Band gap and mean nearest-neighbour distance computed for crystals of space group Cc

This table lists the band gap and mean nearest-neighbour distance of 9 crystals of space group Cc, calculated with LDA in CP2K. Mean atomic masses are included for reference. They follow from the formula of each crystal.

<table>
<tr><th>crystal</th><th>mean atomic mass (u)</th><th>band gap (eV)</th><th>mean nearest-neighbour distance (Å)</th></tr>
<tr><td>TiGeN2O</td><td>32.90</td><td>2.6</td><td>1.78</td></tr>
<tr><td>Na4GeO3</td><td>26.57</td><td>1.9</td><td>2.04</td></tr>
<tr><td>Na4SnO3</td><td>32.33</td><td>1.8</td><td>2.14</td></tr>
<tr><td>Na4PbO3</td><td>43.39</td><td>2.1</td><td>2.18</td></tr>
<tr><td>GeSeS</td><td>61.22</td><td>1.6</td><td>2.26</td></tr>
<tr><td>Al3AsP2</td><td>36.30</td><td>1.4</td><td>2.36</td></tr>
<tr><td>Al4As3P</td><td>45.46</td><td>1.4</td><td>2.40</td></tr>
<tr><td>AlInBSb3</td><td>86.32</td><td>0.0</td><td>2.42</td></tr>
<tr><td>BiSbS3</td><td>85.38</td><td>0.3</td><td>2.56</td></tr>
</table>

- Within the table, the mean nearest-neighbour distance is largest for BiSbS3, at 2.56 Å, and smallest for TiGeN2O, at 1.78 Å.
- In general, a larger band gap is accompanied by a smaller mean nearest-neighbour distance, with some exceptions.
- One case that departs from this is Na4PbO3, whose band gap of 2.1 eV exceeds the 1.9 eV of Na4GeO3, while its mean nearest-neighbour distance of 2.18 Å is larger than the 2.04 Å of Na4GeO3.
- Moving down the group gives a mean nearest-neighbour distance that increases without exception: Na4GeO3 2.04 Å, Na4SnO3 2.14 Å, Na4PbO3 2.18 Å.